# Table of volume per atom, formation energy and density for crystals that contain bismuth

Here we look at 16 crystals that contain bismuth. Their volume per atom, formation energy and density were calculated with PBE in Quantum ESPRESSO and are given in the table. We list the mean atomic mass for reference. It is worked out from the formula, not from the calculations.

```
crystal               volume per atom (Å³)  formation energy (eV/atom)  density (g/cm³)  mean atomic mass (u)
CuBiSe2 (R3m)                         27.6                     −0.1077            6.465                107.62
CaFeCoBi2 (I-4m2)                     23.0                      0.0409            8.269                114.56
NaBiO3 (R-3)                          15.2                     −1.1489            6.135                 55.99
K2AuBi (Cmcm)                         36.9                     −0.4354            5.446                121.04
LaBi (NiAs type)                      38.2                     −0.9366            7.552                173.94
PdBi (P2_1/c)                         21.9                     −0.2938           11.980                157.70
NaBiS2 (P4/mmm)                       23.4                     −0.6573            5.247                 74.02
BaBiO3 (C2/m)                         17.1                     −1.8050            7.651                 78.86
K4BiSbO5 (Amm2)                       22.6                     −1.3168            3.788                 51.56
LaAl2BiO6 (P4_2/mcm)                  11.1                     −2.6427            7.436                 49.78
Bi7As3 (Cm)                           32.6                      0.0441            8.607                168.76
AlIn2Bi3 (P3m1)                       37.7                      0.0367            6.481                147.26
ScAlInBiO6 (R3)                       13.7                     −2.1277            5.950                 49.17
Zr4Co4BiSb3 (P-43m)                   19.2                     −0.6578            8.459                 97.91
Cr2AgBiO8 (I-4)                       13.0                     −1.4538            5.858                 45.74
Sc2AlBi3 (P-6m2)                      27.8                     −0.2874            7.409                123.97
```

The highest formation energy belongs to Bi7As3 (0.0441 eV/atom). The lowest formation energy belongs to LaAl2BiO6 (−2.6427 eV/atom). Crystals with a higher formation energy mostly have a higher mean atomic mass as well.

The tendency does not hold everywhere. Compare CuBiSe2 and LaBi: the formation energy is −0.1077 eV/atom for CuBiSe2 and −0.9366 eV/atom for LaBi, while the mean atomic mass is 107.62 u for CuBiSe2 and 173.94 u for LaBi, so the mean atomic mass of CuBiSe2 is lower. The mean formation energy is −1.7491 eV/atom for the 6 crystals that contain oxygen and −0.3254 eV/atom for those that do not.